Table of formation energy, mean nearest-neighbour distance and isotopically pure lattice thermal conductivity at 300 K for crystals of space group P-3m1

We computed the formation energy, mean nearest-neighbour distance and isotopically pure lattice thermal conductivity at 300 K of 9 crystals of space group P-3m1 with PET-OMAD-S in UPET. The values are listed below. The mean atomic mass is given for reference. It depends only on the formula and was not computed.

```
crystal,formation energy (eV/atom),mean nearest-neighbour distance (Å),"lattice thermal conductivity at 300 K, single isotopes (W/(m K))",mean atomic mass (u)
Ca2MgTe3,-1.375,3.052,4.3,81.2
SrMg2Bi2,-0.619,3.024,3.6,110.8
Ca2MgSe3,-1.776,2.839,6.7,56.9
SrMg2As2,-0.963,2.769,6.5,57.2
CaMg2As2,-0.946,2.720,5.3,47.7
Ca2MgS3,-1.963,2.717,10.9,33.4
Sc2InN3,-1.320,2.247,11.0,41.1
Sc2GaN3,-1.440,2.184,10.3,33.6
K2PtC2,-0.034,2.093,6.3,59.5
```

Of all entries, Sc2InN3 shows the highest isotopically pure lattice thermal conductivity at 300 K, at 11.0 W/(m K), while SrMg2Bi2 shows the lowest isotopically pure lattice thermal conductivity at 300 K, at 3.6 W/(m K). Looking down the table, one sees that the isotopically pure lattice thermal conductivity at 300 K mostly runs opposite to the mean atomic mass: crystals with a higher mean atomic mass usually have a lower isotopically pure lattice thermal conductivity at 300 K. SrMg2As2 is an exception to this trend: its mean atomic mass is higher than that of CaMg2As2 (57.2 u against 47.7 u), yet its isotopically pure lattice thermal conductivity at 300 K is higher (6.5 W/(m K) against 5.3 W/(m K)).